Using PW91 in GPAW, we calculated the lattice parameter a and density of 9 crystals of space group P3m1 that contain tin, and the results are listed below. For mean atomic mass, the formula is all that is needed, so this column is not a calculated property. Not every crystal here is necessarily makeable, and these calculations cannot settle that. Some exist only on paper.

```
crystal	a (Å)	mean atomic mass (u)	density (g/cm³)
Si2SnC5	3.1086	29	4.40
Si2Sn	4.1276	58	3.84
Si2Ge5Sn	4.0827	67	4.59
ZnSn2SeS2	3.8734	74	3.94
Ge3Sn	4.2032	84	5.21
AgPdSnSb	4.2891	114	8.35
AuPdSnSb	4.2773	136	10.05
CuAuSnBi	4.4380	147	10.62
Si2SnPb5	4.6350	151	6.99
```

Of all entries, Si2SnPb5 has the largest lattice parameter a at 4.6350 Å, and Si2SnC5 has the smallest lattice parameter a at 3.1086 Å. A larger lattice parameter a mostly comes with a higher mean atomic mass in this table, though not in every case. Exceptions exist. Take Si2Sn: its lattice parameter a, 4.1276 Å, is larger than that of ZnSn2SeS2, 3.8734 Å. Yet its mean atomic mass, 58 u, is lower than that of ZnSn2SeS2, 74 u.